Below you will find defect formation energy and maximum shift of a host atom of 10 point defects in crystals that contain bismuth. The numbers come from PET-MAD-S 1.6+D3(BJ) calculations run in UPET.

```json
[
  {"crystal": "Bi3Sb3Te8Se", "crystal structure": "Cm", "defect": "Sb-on-Bi antisite (site 2 of 3), cell of 30 atoms", "defect formation energy (eV)": 0.360, "max. shift of a host atom (Å)": 0.090},
  {"crystal": "BiSb3Te5Se", "crystal structure": "R3m", "defect": "Sb-on-Te antisite (site 3 of 5), cell of 30 atoms", "defect formation energy (eV)": 0.786, "max. shift of a host atom (Å)": 0.138},
  {"crystal": "Bi3SbTe6", "crystal structure": "–", "defect": "Te vacancy (site 1 of 6), sheet, cell of 19 atoms", "defect formation energy (eV)": 1.526, "max. shift of a host atom (Å)": 0.334},
  {"crystal": "BiSb3Te3Se3", "crystal structure": "Pm", "defect": "Bi interstitial, cell of 41 atoms", "defect formation energy (eV)": 1.582, "max. shift of a host atom (Å)": 2.543},
  {"crystal": "Bi2Sb2Te5S", "crystal structure": "Cm", "defect": "Sb interstitial, cell of 31 atoms", "defect formation energy (eV)": 1.638, "max. shift of a host atom (Å)": 0.295},
  {"crystal": "BiSb3Te6", "crystal structure": "Cm", "defect": "Te vacancy (site 4 of 6), cell of 29 atoms", "defect formation energy (eV)": 1.653, "max. shift of a host atom (Å)": 0.464},
  {"crystal": "BiSbTe3", "crystal structure": "Cm", "defect": "Te vacancy (site 9 of 9), cell of 29 atoms", "defect formation energy (eV)": 1.711, "max. shift of a host atom (Å)": 0.365},
  {"crystal": "Bi2Sb4Te9", "crystal structure": "Cm", "defect": "Bi vacancy (site 2 of 2), cell of 29 atoms", "defect formation energy (eV)": 1.923, "max. shift of a host atom (Å)": 0.638},
  {"crystal": "BiSb", "crystal structure": "R3m", "defect": "Bi vacancy, cell of 31 atoms", "defect formation energy (eV)": 1.927, "max. shift of a host atom (Å)": 0.371},
  {"crystal": "BiSbTe2S", "crystal structure": "R3m", "defect": "Te interstitial, cell of 36 atoms", "defect formation energy (eV)": 2.018, "max. shift of a host atom (Å)": 3.130}
]
```

The maximum shift of a host atom is largest for the Te interstitial in BiSbTe2S, at 3.130 Å, and smallest for the Sb-on-Bi antisite in Bi3Sb3Te8Se, at 0.090 Å. In most cases a higher defect formation energy goes along with a larger maximum shift of a host atom. The trend breaks for the Te vacancy in BiSbTe3 and the Bi interstitial in BiSb3Te3Se3. With 1.711 eV against 1.582 eV, the defect formation energy of the Te vacancy in BiSbTe3 is higher, while its maximum shift of a host atom of 0.365 Å is smaller than the 2.543 Å of the Bi interstitial in BiSb3Te3Se3.